All 15 films that contain gallium in the table were run with HSE06 in VASP, and the columns give ionisation energy and band gap. The crystal structures had been relaxed with r2SCAN before these calculations.

| crystal | crystal structure | film | ionisation energy (eV) | band gap (eV) |
|---|---|---|---|---|
| Al2Ga3Sb4As(100) | Imm2 | 6.4 Å | 5.131 | 0.572 |
| Ga2InSb3(100) | I-4m2 | 8.9 Å | 4.873 | 1.137 |
| Ga3In2As5(010) | Cm | 8.2 Å | 5.359 | 1.723 |
| ScGaN2(11-20) | P3m1 | 6.7 Å | 5.059 | 2.985 |
| AlGa3InP5(11-20) | R3m | 5.9 Å | 5.894 | 1.192 |
| Ga2AgAsSe2(100) | I-4m2 | 8.0 Å | 4.788 | 0.410 |
| GaIn4As5(11-20) | R3m | 8.5 Å | 5.308 | 1.532 |
| GaSb(10-10) | wurtzite | 11.2 Å | 4.850 | 1.033 |
| ScAl2GaO6(10-10) | P-3m1 | 10.9 Å | 7.053 | 4.019 |
| GaInTeS2(010) | Imm2 | 15.0 Å | 5.731 | 2.704 |
| Al3GaBiAs3(11-20) | R3m | 4.1 Å | 5.674 | 2.298 |
| Ga2GeS(110) | I-42d | 15.8 Å | 5.301 | 1.590 |
| AlGa4Sb5(100) | Imm2 | 6.5 Å | 5.066 | 0.600 |
| MgScGaO4(11-20) | R3m | 4.9 Å | 6.563 | 4.464 |
| Al2GaSb3(11-20) | P3m1 | 4.3 Å | 5.487 | 1.986 |

- For Ga2AgAsSe2(100) the ionisation energy is 4.788 eV, the lowest in the set, whereas ScAl2GaO6(10-10) reaches 7.053 eV, the highest.
- Mostly, the crystals with a higher ionisation energy also show a larger band gap.
- An exception shows up with AlGa3InP5(11-20), whose ionisation energy of 5.894 eV is higher than that of ScGaN2(11-20) (5.059 eV). Its band gap, 1.192 eV, is nonetheless smaller than the 2.985 eV of ScGaN2(11-20).
- Al2Ga3Sb4As(100) and ScGaN2(11-20) have nearly the same ionisation energy (5.131 eV and 5.059 eV), yet their band gap differs clearly, 0.572 eV against 2.985 eV.
- Mean ionisation energy: 6.225 eV for the 3 crystals that contain scandium, 5.288 eV for all the others.